So what's in the table: 19 crystals of space group R3c that contain oxygen, with density, lattice parameter c and mean nearest-neighbour distance for each, worked out using MACE-MPA-0 in MACE 0.3.16.

```
crystal,density (g/cm³),c (Å),mean nearest-neighbour distance (Å)
LaYO3,5.68,15.44,2.2838
ZrMnO3,4.94,14.79,2.0963
HfMnO3,7.34,14.51,2.0856
NiSbO3,6.26,14.49,2.0854
BiFeO3,7.91,14.24,2.0634
ZnSnO3,6.58,14.24,2.0357
InFeO3,6.12,14.24,2.0273
MgSnO3,5.50,14.20,2.0555
TiVO3,4.48,14.18,1.9378
ScCrO3,4.37,13.97,2.0288
TiGaO3,5.21,13.94,1.9617
CrBiO3,8.14,13.92,2.0882
CdTiO3,5.88,13.88,1.9494
GaFeO3,5.55,13.80,1.9605
CaTiO3,3.85,13.60,1.9761
AlFeO3,4.50,13.43,1.9167
MnGeO3,5.51,13.29,1.9495
ZnGeO3,6.21,13.28,1.9205
Ag3PO3,6.80,10.03,1.9385
```

The range of lattice parameter c runs from 10.03 Å for Ag3PO3 up to 15.44 Å for LaYO3. Roughly speaking, crystals with a larger lattice parameter c tend to have a larger mean nearest-neighbour distance too. It doesn't hold for InFeO3 compared with CrBiO3. Its lattice parameter c is larger (14.24 Å against 13.92 Å), yet its mean nearest-neighbour distance, at 2.0273 Å, is smaller than that of CrBiO3, at 2.0882 Å.